**Films that contain ruthenium and their work function and density of states near the Fermi level**

The calculations cover 9 films that contain ruthenium. They were run with LDA in SIESTA. The table collects the resulting work function and density of states near the Fermi level. These calculations use structures that were relaxed with PBE.

```
crystal         crystal structure    film  work function (eV)  DOS within 0.2 eV of the Fermi level (states/eV per atom)
Rh4Ru3(100)                  C2/m  13.4 Å               4.833                                                       1.34
TiRuO4(100)               P-42_1m   4.7 Å               6.353                                                       1.00
CoIrRu2(100)               I4/mmm   7.4 Å               5.154                                                       1.56
NiRuGe2(100)                 P2_1   4.8 Å               4.673                                                       0.45
NiRuSi4(100)                 C2/m   6.3 Å               5.131                                                       0.50
Al2CoRu(110)              Heusler   4.2 Å               4.840                                                       1.67
PtRu2(001)                   Immm   8.3 Å               4.309                                                       1.73
Mg3Ru2(001)                P4_132   5.2 Å               3.578                                                       0.56
IrRuSi4(11-20)               R-3m   4.0 Å               4.865                                                       0.62
```

There is no clear tendency linking the density of states near the Fermi level to the work function here. The highest density of states near the Fermi level in the table is that of PtRu2(001). The lowest is that of NiRuGe2(100).